## Calculated minimum direct gap and ionisation energy for films that contain magnesium

This entry collects minimum direct gap and ionisation energy of 7 films that contain magnesium, each obtained with HISS in the unnamed code. The crystal structures were relaxed beforehand with HSE06.

```
crystal	crystal structure	film	minimum direct gap (eV)	ionisation energy (eV)
Sr2MgSb2(100)	Cmc2_1	7.1 Å	0.89	4.1
MgTiO3(11-20)	R3c	10.1 Å	5.35	8.7
Mg2CdHgTe4(11-20)	P3m1	11.4 Å	2.41	6.0
La2MgHfO6(11-20)	R-3	5.7 Å	5.65	7.0
SrMg2As2(11-20)	P-3m1	4.4 Å	2.24	4.9
Mg2ZnCdSe4(100)	I-42m	5.9 Å	1.98	6.9
MgZn2P2(11-20)	P-3m1	9.8 Å	1.69	5.1
```

The minimum direct gaps span 0.89 eV (Sr2MgSb2(100)) to 5.65 eV (La2MgHfO6(11-20)). The minimum direct gap tends to follow the ionisation energy: a higher ionisation energy usually comes with a larger minimum direct gap. MgTiO3(11-20) and La2MgHfO6(11-20) go against this tendency: MgTiO3(11-20) has the higher ionisation energy (8.7 eV against 7.0 eV), yet its minimum direct gap is smaller (5.35 eV against 5.65 eV).